**Crystals of two elements: volume per atom, maximum zone-centre phonon frequency without LO shift and minimum optical phonon frequency**

In this example, 10 crystals of two elements are compared. Their volume per atom, maximum zone-centre phonon frequency without LO shift and minimum optical phonon frequency were calculated with revPBE, using SIESTA.

```
crystal,structure,volume per atom (Å³),"max. phonon at Γ, no LO shift (cm⁻¹)",min. optical phonon at Γ (cm⁻¹)
TiH2,I4/mmm,7.33,1311.64,1078.0
LaH3,Fm-3m,11.00,933.67,274.3
AlN,wurtzite,10.74,703.00,235.1
SnO2,rutile,13.21,676.24,54.0
FeSi,P2_13,11.19,471.29,230.1
Al2Ni,P-3m1,13.99,357.55,166.4
TiW,Cmmm,16.43,234.40,148.9
HfTa2,cubic Laves,20.44,221.99,-25.7
PdPt,P4/mmm,15.61,202.02,141.6
K3Sb,P6_3/mmc,45.83,131.49,36.1
```

The lowest minimum optical phonon frequency in this set, -25.7 cm⁻¹, belongs to HfTa2, and the highest minimum optical phonon frequency, 1078.0 cm⁻¹, belongs to TiH2. When the crystals are compared in pairs, the one with the higher minimum optical phonon frequency usually has the smaller volume per atom. An exception to this tendency is formed by TiW and SnO2. The minimum optical phonon frequency of TiW is higher (148.9 cm⁻¹ against 54.0 cm⁻¹), yet its volume per atom (16.43 Å³) is larger than that of SnO2 (13.21 Å³).

When the phonon frequencies are read from this table, any negative value is to be understood as an imaginary frequency. A structure with an imaginary frequency is not stable in this form.